Listed below are 9 point defects in crystals that contain strontium with their maximum atomic spin moment, distance to the site's neighbours and maximum gap near the Fermi level, all calculated with PBEsol in the unnamed plane-wave code.

| crystal | crystal structure | defect | max. spin moment of an atom (μB) | mean distance to neighbours (Å) | max. gap near the Fermi level (eV) |
|---|---|---|---|---|---|
| SrZrO3 | Pnma | P-doped, cell of 40 atoms | 0.4 | 2.45 | 1.655 |
| Sr2CrClO4 | Pbcm | Br-doped, cell of 32 atoms | 0.7 | 3.47 | 2.196 |
| SrSc2O4 | Cmcm | K-doped, cell of 42 atoms | 0.1 | 2.60 | 2.824 |
| SrBi2O6 | P-31m | Ti-doped, cell of 27 atoms | 0.1 | 1.97 | 1.293 |
| Sr2GeO4 | Ama2 | La-doped, cell of 28 atoms | 0.2 | 2.26 | 2.228 |
| Sr3GeO5 | P-43m | Bi-doped, cell of 36 atoms | 0.2 | 2.09 | 1.388 |
| SrN6 | Fddd | Si-doped, cell of 42 atoms | 0.2 | 1.66 | 1.323 |
| SrTiO3 | P4mm | 12.5% Fe, −0.8% biaxial strain in the (001) plane | 1.5 | 1.88 | 0.717 |
| Sr6HfO8 | Fm-3m | 12.5% Br | 0.0 | 3.11 | 1.413 |

K-doped SrSc2O4 has the largest maximum gap near the Fermi level in the table, at 2.824 eV, and SrTiO3 with 12.5% Fe the smallest, at 0.717 eV. Across the table, maximum gap near the Fermi level mostly increases along with distance to the site's neighbours, so a larger distance to the site's neighbours tends to mean a larger maximum gap near the Fermi level. Consider Sr6HfO8 with 12.5% Br and La-doped Sr2GeO4. Although the distance to the site's neighbours of Sr6HfO8 with 12.5% Br is larger (3.11 Å against 2.26 Å), its maximum gap near the Fermi level is smaller: 1.413 eV against 2.228 eV. Br-doped Sr2CrClO4 is another exception: its distance to the site's neighbours is larger than that of K-doped SrSc2O4 (3.47 Å vs. 2.60 Å), yet its maximum gap near the Fermi level is smaller (2.196 eV vs. 2.824 eV).